Calculated mean nearest-neighbour distance, density of states near the Fermi level and formation energy for crystals of space group Pmm2

The table lists the mean nearest-neighbour distance, density of states near the Fermi level and formation energy of 11 crystals of space group Pmm2, all calculated with PBEsol in GPAW 26.7.0. Some of these crystals exist only on paper, and calculations like these cannot show which of them can be made.

```
crystal,mean nearest-neighbour distance (Å),DOS within 0.2 eV of the Fermi level (states/eV per atom),formation energy (eV/atom)
AlGaB2Sb4,2.48,0.294,0.62
Si5C3,1.94,0.257,0.51
Ag3Au3Bi2,2.88,0.350,0.14
TiCu6W,2.53,0.396,0.12
Ge7Sn,2.48,0.034,0.02
In2AgAu4Sn,2.79,0.324,-0.15
CuAuPdSn,2.74,0.385,-0.24
TiTaCo5Ru,2.52,1.167,-0.26
TiNbSi2,2.59,0.585,-0.52
CrMoN2,2.08,0.616,-0.58
BaFeTeS,2.64,1.050,-0.87
```

Of all entries, Ag3Au3Bi2 has the largest mean nearest-neighbour distance, 2.88 Å, and Si5C3 the smallest, 1.94 Å. We find no clear link between the mean nearest-neighbour distance and the density of states near the Fermi level for this set of crystals. TiCu6W and TiTaCo5Ru nearly match in mean nearest-neighbour distance (2.53 Å and 2.52 Å). In density of states near the Fermi level they are clearly apart, with 0.396 states/eV per atom for TiCu6W and 1.167 states/eV per atom for TiTaCo5Ru.